Computed substitution energy, change in volume per atom and distance to the site's neighbours across point defects in crystals that contain zirconium

The calculations used PBE+D3(BJ) in GPAW and cover 8 point defects in crystals that contain zirconium. For each, the table gives the substitution energy, change in volume per atom and distance to the site's neighbours.

| crystal | crystal structure | defect | substitution energy (eV) | change in volume (%) | mean distance to neighbours (Å) |
|---|---|---|---|---|---|
| ZrHf2Se6 | P-3m1 | Cl-doped, cell of 36 atoms | −0.77 | −0.5 | 2.6767 |
| ZrSnS4 | P2/m | P-doped, cell of 24 atoms | 1.81 | −0.1 | 2.4744 |
| ZrTiS4 | P-3m1 | P-doped, cell of 24 atoms | 2.48 | −1.9 | 2.5794 |
| ZrSnSe4 | P2/m | In-doped, −3% biaxial strain in the (100) plane, cell of 24 atoms | 0.24 | −0.5 | 2.7515 |
| ZrSnO4 | P-3m1 | P-doped, cell of 24 atoms | 4.66 | 7.1 | 2.5803 |
| ZrCl3 | P6_3/mcm | W-doped, cell of 24 atoms | 4.91 | −1.9 | 2.4639 |
| ZrSe2 | CdI2 type | Hf-doped, cell of 27 atoms | 0.06 | 0.0 | 2.6697 |
| ZrS2 | CdI2 type | Br-doped, cell of 27 atoms | −0.03 | 1.1 | 2.7978 |

Across the table, the substitution energy spans from −0.77 eV for Cl-doped ZrHf2Se6 up to 4.91 eV for W-doped ZrCl3. The distance to the site's neighbours mostly decreases as the substitution energy increases, so a higher substitution energy usually means a smaller distance to the site's neighbours. P-doped ZrSnO4 and P-doped ZrSnS4 run against this tendency. P-doped ZrSnO4 has the higher substitution energy of the two (4.66 eV against 1.81 eV), yet its distance to the site's neighbours is larger (2.5803 Å against 2.4744 Å). The mean substitution energy is −0.16 eV among the 3 crystals that contain selenium and 2.77 eV among the others.

Each defect is neutral. The reported energies correspond to exchange of atoms with the pure elements.